# A table of effective electron mass and band gap for crystals that contain indium

The values in the table below are the effective electron mass and band gap of 8 crystals that contain indium, calculated with LAK using VASP. The geometries come from an earlier relaxation with PBE, not from these calculations. The mean atomic mass is listed only for reference, since it follows from the formula rather than from the calculations.

```
crystal               electron mass (mₑ)  mean atomic mass (u)  band gap (eV)
AlInB2N4 (R3m)                     0.448                  27.4            1.2
Sc2AlInO6 (Cm)                     0.426                  32.8            4.0
Al2GaInO6 (Cm)                     0.320                  33.5            3.4
AlInO3 (R-3c)                      0.301                  38.0            2.9
ScIn3O6 (R3)                       0.293                  48.5            2.8
ScAl2GaIn2N6 (Cm)                  0.251                  40.2            2.2
Al3In3SbAs2P3 (P31m)               0.182                  65.8            1.1
AlIn3As3P (Pm)                     0.079                  78.4            1.1
```

The effective electron mass ranges from 0.079 mₑ for AlIn3As3P up to 0.448 mₑ for AlInB2N4. The mean atomic mass and the effective electron mass broadly run against each other here, so that a higher mean atomic mass usually comes with a smaller effective electron mass. An example that does not follow the pattern is ScIn3O6, whose mean atomic mass of 48.5 u exceeds the 40.2 u of ScAl2GaIn2N6, while the effective electron mass of ScIn3O6 (0.293 mₑ) is larger than that of ScAl2GaIn2N6 (0.251 mₑ).